Computed defect formation energy and maximum gap near the Fermi level across point defects in crystals that contain scandium

For 8 point defects in crystals that contain scandium, I calculated defect formation energy and maximum gap near the Fermi level with PBEsol in Quantum ESPRESSO 7.5, and the table collects them.

```
crystal,crystal structure,defect,defect formation energy (eV),max. gap near the Fermi level (eV)
YSc2InN4,R3m,"In-on-Y antisite, cell of 32 atoms",3.80,0.836
ScZnInO4,R3m,"In-on-Sc antisite, +3% biaxial strain in the (0001) plane, cell of 28 atoms",4.75,1.494
ScGaCu2O4,P-3m1,"Sc vacancy, cell of 31 atoms",10.87,0.702
YScNb2O8,P2,"Y-on-Nb antisite (6-fold site), cell of 24 atoms",3.08,2.635
Sc3InN4,I4/mmm,"In vacancy, cell of 31 atoms",4.69,0.492
YSc3O6,R3,"Y vacancy, cell of 39 atoms",12.54,4.051
Sc4InN5,I4/m,"Sc vacancy, cell of 29 atoms",9.45,1.271
ScAlGaInO6,R3,"Al-on-Ga antisite, cell of 40 atoms",-2.78,3.141
```

The highest defect formation energy in the table belongs to the Y vacancy in YSc3O6 at 12.54 eV, and the lowest to the Al-on-Ga antisite in ScAlGaInO6 at −2.78 eV. Maximum gap near the Fermi level and defect formation energy show no clear relation here. Mean defect formation energy: 3.98 eV for the 5 crystals that contain indium, 8.83 eV for all the others.

Each defect is neutral, and the energies assume atoms are exchanged with the pure elements.